We now look at 8 crystals that contain titanium. Their basal-plane Drude plasma energy, phonon-limited resistivity at 300 K and longitudinal speed of sound, as given below, come from PBEsol calculations carried out in the unnamed code.

```
crystal,basal-plane Drude plasma energy (eV),resistivity from phonons at 300 K (μΩ cm),longitudinal speed of sound (km/s)
TiTaB2 (P4/mmm),6.319,6.2,6.75
TiTaCu (P4/nmm),5.950,23.1,4.84
TiW4 (R-3m),5.938,5.7,5.10
Ti3C2N (P-3m1),5.422,12.0,10.37
TiGa (P4/mmm),5.260,15.7,5.98
Ti3AlCu2 (P4/mmm),4.823,28.7,6.02
HfTiCN (P3m1),3.653,33.2,6.90
TiMo2CN2 (P-6m2),3.312,27.0,9.17
```

The highest phonon-limited resistivity at 300 K in the table belongs to HfTiCN (33.2 μΩ cm). The lowest phonon-limited resistivity at 300 K belongs to TiW4 (5.7 μΩ cm). There is a general tendency for the phonon-limited resistivity at 300 K to be lower in crystals whose basal-plane Drude plasma energy is higher.

Not every pair follows this. Although TiTaCu has a higher basal-plane Drude plasma energy than Ti3C2N (5.950 eV against 5.422 eV), its phonon-limited resistivity at 300 K is higher (23.1 μΩ cm against 12.0 μΩ cm). TiTaCu and TiW4 have nearly the same basal-plane Drude plasma energy (5.950 eV and 5.938 eV), yet their values of phonon-limited resistivity at 300 K differ clearly: 23.1 μΩ cm against 5.7 μΩ cm.